Using VASP with PBE+U, I obtained the maximum atomic spin moment and volume per atom of 10 crystals that contain tungsten, listed in the table below.

| crystal | structure | max. spin moment of an atom (μB) | volume per atom (Å³) |
|---|---|---|---|
| Co3Cu3WO8 | R-3m | 2.67 | 11.20 |
| V2WO6 | P4_2/mnm | 1.90 | 11.26 |
| Cd2CoWO6 | P2_1/c | 2.74 | 11.99 |
| NiWO4 | P2/c | 1.80 | 11.21 |
| NaCrW2O8 | P2/c | 2.92 | 12.26 |
| TlFeW2O8 | P2/c | 4.32 | 13.85 |
| Na3Gd3WSi4 | P3m1 | 6.98 | 23.23 |
| GdTlW2O8 | C2/c | 6.84 | 14.31 |
| KFeW2O8 | P-3m1 | 4.37 | 17.80 |
| VAlW2O8 | P2/c | 1.88 | 10.92 |

I obtain the largest volume per atom for Na3Gd3WSi4, with 23.23 Å³, and the smallest for VAlW2O8, with 10.92 Å³. Crystals with a larger maximum atomic spin moment tend to have a larger volume per atom as well, although the trend is not without exceptions. For Co3Cu3WO8 and V2WO6, the trend is reversed: Co3Cu3WO8 has the larger maximum atomic spin moment of the two (2.67 μB and 1.90 μB), but the volume per atom of Co3Cu3WO8 (11.20 Å³) is smaller than that of V2WO6 (11.26 Å³).